## Point defects in crystals that contain tellurium: distance to the site's neighbours, maximum gap near the Fermi level and change in volume per atom from calculation

For 14 point defects in crystals that contain tellurium, the distance to the site's neighbours, maximum gap near the Fermi level and change in volume per atom were computed with PBE in the unnamed plane-wave code, and the results appear in the table.

```
crystal      crystal structure                      defect  mean distance to neighbours (Å)  max. gap near the Fermi level (eV)  change in volume (%)
Cs2MnTe2                  C2/c   K-doped, cell of 30 atoms                           3.9609                                 1.8                -1.213
CaTe                 rock salt  Br-doped, cell of 32 atoms                           3.2495                                 1.7                -1.029
BeCdTeSe                  P3m1   I-doped, cell of 36 atoms                           2.4843                                 1.2                 2.119
ZnTe               zinc blende  Cd-doped, cell of 32 atoms                           2.8262                                 1.0                 1.318
Zn2TeSe                  P-4m2  Cl-doped, cell of 32 atoms                           2.6913                                 0.8                 0.417
Zn2CdTe3                  P3m1  Cu-doped, cell of 24 atoms                           2.6146                                 0.7                -1.419
Pb3TeSeS                  P3m1  Al-doped, cell of 24 atoms                           2.8508                                 0.7                -1.151
MgZnCd4Te6                  Cm  In-doped, cell of 36 atoms                           2.9607                                 0.6                 1.101
CdTe                  wurtzite  Br-doped, cell of 36 atoms                           2.9991                                 0.6                 0.921
ZnCdTe2                    R3m  Ga-doped, cell of 28 atoms                           2.7550                                 0.5                -0.107
Ge3PbTe2SeS                 Pm  Br-doped, cell of 32 atoms                           3.1470                                 0.5                 0.974
Zn4Cd2Te3S3                 Cm  Hg-doped, cell of 36 atoms                           2.6979                                 0.4                 0.121
SnPbTeS                    R3m                    14.3% Cl                           3.2717                                 0.4                 0.527
TlBiTe2                   R-3m  Cd-doped, cell of 28 atoms                           3.2868                                 0.4                -2.179
```

Knowing the distance to the site's neighbours of a crystal here said little about its maximum gap near the Fermi level. The distance to the site's neighbours hardly separated Br-doped CaTe from Cd-doped TlBiTe2 (3.2495 Å against 3.2868 Å). The maximum gap near the Fermi level did, at 1.7 eV against 0.4 eV.